Tabulated minimum direct gap and energy above the bulk of sheets that contain selenium

This table collects the minimum direct gap and energy above the bulk of 9 sheets that contain selenium. Each value was calculated in GPAW with r2SCAN+D3(BJ).

```
crystal              form  minimum direct gap (eV)  energy above the bulk (J/m²)
ScSb3Te2Se4      2 layers                     0.36                         0.417
Hf4TiSe10    single layer                     0.43                         0.350
HgSnSe2      single layer                     0.51                         0.338
Sb4Te5Se     single layer                     0.99                         0.323
HfPt3Se5S3   single layer                     1.11                         0.383
PtSeS            3 layers                     1.17                         0.454
Hf2Sn2Se5S3      2 layers                     1.58                         0.328
Zr3Se2S4     single layer                     1.79                         0.327
In2SeS           3 layers                     2.06                         0.445
```

With 0.454 J/m², the energy above the bulk of PtSeS is the highest in the table. That of Sb4Te5Se, 0.323 J/m², is the lowest. Here the energy above the bulk varies without clear regard to the minimum direct gap.